**Substitution energy and density of states near the Fermi level of point defects in crystals that contain sulfur**

The table holds calculated substitution energy and density of states near the Fermi level. It covers 10 point defects in crystals that contain sulfur. The calculations used PBE+D3(BJ) in VASP 6.6.1.

\begin{tabular}{lrrrr}
\hline
crystal & crystal structure & defect & substitution energy (eV) & DOS within 0.4 eV of the Fermi level (states/eV per atom) \\
\hline
NbMoS4 & P-6m2 & Bi-doped, cell of 24 atoms & 5.17 & 0.230 \\
PtSnSe3S & P3m1 & Sb-doped, cell of 24 atoms & 1.25 & 0.231 \\
Sn2TeSeS2 & P3m1 & I-doped, +1\% biaxial strain in the (0001) plane, cell of 24 atoms & -0.88 & 0.243 \\
Pt2TeS3 & P3m1 & N-doped, cell of 24 atoms & 3.61 & 0.277 \\
TaMoS4 & P-6m2 & I-doped, cell of 54 atoms & 0.84 & 0.291 \\
TaWSe2S2 & P3m1 & Nb-doped, cell of 36 atoms & -0.09 & 0.351 \\
Ti4Se7S & Pm & P-doped, cell of 48 atoms & 1.07 & 0.421 \\
TaMoSe2S2 & P3m1 & Nb-doped, cell of 24 atoms & -0.09 & 0.475 \\
VSbS4 & P-6m2 & Ge-doped, cell of 24 atoms & -0.29 & 0.538 \\
Ta3NbSeS7 & P3m1 & Cl-doped, cell of 48 atoms & -1.06 & 0.597 \\
\hline
\end{tabular}

The highest density of states near the Fermi level belongs to Cl-doped Ta3NbSeS7, at 0.597 states/eV per atom. The lowest density of states near the Fermi level belongs to Bi-doped NbMoS4, at 0.230 states/eV per atom. In most cases a higher density of states near the Fermi level goes with a lower substitution energy. This is a tendency, not a law. Compare P-doped Ti4Se7S and I-doped Sn2TeSeS2. The density of states near the Fermi level of P-doped Ti4Se7S is higher: 0.421 states/eV per atom against 0.243 states/eV per atom. But its substitution energy is higher: 1.07 eV against −0.88 eV. Bi-doped NbMoS4 and Sb-doped PtSnSe3S have nearly the same density of states near the Fermi level: 0.230 states/eV per atom and 0.231 states/eV per atom. Their substitution energy differs clearly: 5.17 eV and 1.25 eV.